## Band gap, elastic constant C33 and minimum optical phonon frequency in crystals of space group P-3m1 that contain germanium

This table gives calculated values of the band gap, elastic constant C33 and minimum optical phonon frequency for 10 crystals of space group P-3m1 that contain germanium. The calculations were carried out with PBEsol in VASP.

| crystal | band gap (eV) | C33 (GPa) | min. optical phonon at Γ (cm⁻¹) |
|---|---|---|---|
| K2GeF6 | 6.02 | 47.11 | 75 |
| Mg2GeO4 | 3.43 | 325.86 | 122 |
| Ge2PbTe3 | 0.35 | 85.12 | -36 |
| Cs2PtGe2 | 0.28 | 181.62 | 12 |
| AlCo2Ge2 | 0.00 | 362.73 | 151 |
| Rb2PtGe2 | 0.00 | 200.69 | 19 |
| CuAuGe2 | 0.00 | 212.31 | 75 |
| Ti3MoGe2 | 0.00 | 330.81 | 111 |
| CuAgGe2 | 0.00 | 158.97 | 85 |
| GeSn | 0.00 | 103.05 | 27 |

- Among the crystals in the table, AlCo2Ge2 has the highest elastic constant C33, at 362.73 GPa, and K2GeF6 the lowest, at 47.11 GPa.
- Crystals with a higher elastic constant C33 tend to have a higher minimum optical phonon frequency as well, although the relation is not strict.
- The comparison of Cs2PtGe2 with K2GeF6 runs against this pattern. Although Cs2PtGe2 has a higher elastic constant C33 (181.62 GPa versus 47.11 GPa), its minimum optical phonon frequency of 12 cm⁻¹ is lower than that of K2GeF6 (75 cm⁻¹).

Band gaps calculated with PBEsol are usually smaller than measured ones. By convention, the table gives imaginary phonon frequencies as negative values. When a structure has an imaginary frequency, it is not stable in that form.